The density and mean nearest-neighbour distance of crystals that contain sulfur

This table collects the density and mean nearest-neighbour distance of 8 crystals that contain sulfur. Each value was calculated in GPAW 26.7.0 with PBEsol.

```
crystal             density (g/cm³)  mean nearest-neighbour distance (Å)
Mg2Zn2SeS3 (Amm2)              3.40                               2.3778
MgCdS2 (P4/mmm)                4.47                               2.6516
CuInS2 (Ama2)                  4.84                               2.3261
Sc2GeTe2SeS (Imm2)             5.05                               2.7116
Ge2Sn2SeS3 (Cm)                5.27                               2.6833
Sn2Pb2SeS3 (Pm)                6.81                               2.8668
SnPb2S3 (P-3m1)                7.01                               2.9060
HgPbTeS (P4/mmm)               8.78                               2.9156
```

For most pairs of crystals, the one with the larger mean nearest-neighbour distance also has the higher density. One counterexample is Mg2Zn2SeS3, whose mean nearest-neighbour distance of 2.3778 Å is larger than that of CuInS2 (2.3261 Å). Its density of 3.40 g/cm³ is nevertheless lower than the 4.84 g/cm³ found for CuInS2. With 8.78 g/cm³, the density of HgPbTeS is the highest in the table. That of Mg2Zn2SeS3, 3.40 g/cm³, is the lowest. A mean density of 7.53 g/cm³ is found for the 3 crystals that contain lead, compared with 4.61 g/cm³ for the rest.